## Computed substitution energy and density of states near the Fermi level of point defects in crystals that contain tellurium

The table lists substitution energy and density of states near the Fermi level for 7 point defects in crystals that contain tellurium, all calculated with PBE in SIESTA 5.4.2.

| crystal | crystal structure | defect | substitution energy (eV) | DOS within 0.4 eV of the Fermi level (states/eV per atom) |
|---|---|---|---|---|
| PdSbTe | P2_13 | Co-doped, cell of 24 atoms | 0.9 | 0.473 |
| GaTe | NiAs type | Zn-doped, cell of 36 atoms | 0.2 | 0.285 |
| MgTiSnTe4 | – | Bi-doped, sheet, cell of 28 atoms | 0.5 | 0.529 |
| Ga3Te4 | Fd-3m | Ge-doped, cell of 28 atoms | 0.3 | 0.308 |
| ZrTe | NiAs type | I-doped, cell of 36 atoms | 1.0 | 0.479 |
| Pd3PtTe4Se4 | P3m1 | Cl-doped, cell of 36 atoms | -0.4 | 0.420 |
| PdTeSe | P3m1 | P-doped, cell of 27 atoms | 0.7 | 0.441 |

Of the crystals listed, Bi-doped MgTiSnTe4 had the highest density of states near the Fermi level, 0.529 states/eV per atom, and Zn-doped GaTe the lowest density of states near the Fermi level, 0.285 states/eV per atom. In most pairs of crystals, the one with the higher substitution energy also had the higher density of states near the Fermi level. Co-doped PdSbTe and Bi-doped MgTiSnTe4 did not fit the tendency. Co-doped PdSbTe had the higher substitution energy, 0.9 eV against 0.5 eV, and still the lower density of states near the Fermi level, 0.473 states/eV per atom against 0.529 states/eV per atom.

All defects were treated as neutral, with energies referred to atoms exchanged with the pure elements.